Density and density of states near the Fermi level computed for crystals that contain palladium

This file covers 10 crystals that contain palladium. Their density and density of states near the Fermi level are results of calculations with r2SCAN+SOC in the unnamed code, not measured values. Unlike the other columns, the mean atomic mass is obtained from the formula alone.

```
crystal	structure	mean atomic mass (u)	density (g/cm³)	DOS within 0.2 eV of the Fermi level (states/eV per atom)
AuPdSn2	P-3m1	135.2	10.59	0.335
InPd5	R32	107.8	11.46	0.725
LaPdBiSb	P4/nmm	144.0	8.88	0.566
Ag3Pd	I4/mmm	107.5	10.77	0.266
PdPtSi	P-62m	109.9	12.68	0.174
SrPd2	cubic Laves	100.2	8.23	0.362
NiPdO2	R-3m	49.3	7.75	0.586
SrPd2Ge2	I4/mmm	89.1	7.44	0.522
PdPt3	I4/mmm	172.9	18.94	1.602
Ti2TaPd3Ge3	Amm2	90.4	9.63	0.464
```

The density of states near the Fermi level ranges from 0.174 states/eV per atom for PdPtSi to 1.602 states/eV per atom for PdPt3. The mean atomic mass does not follow the density of states near the Fermi level in any evident way within this set.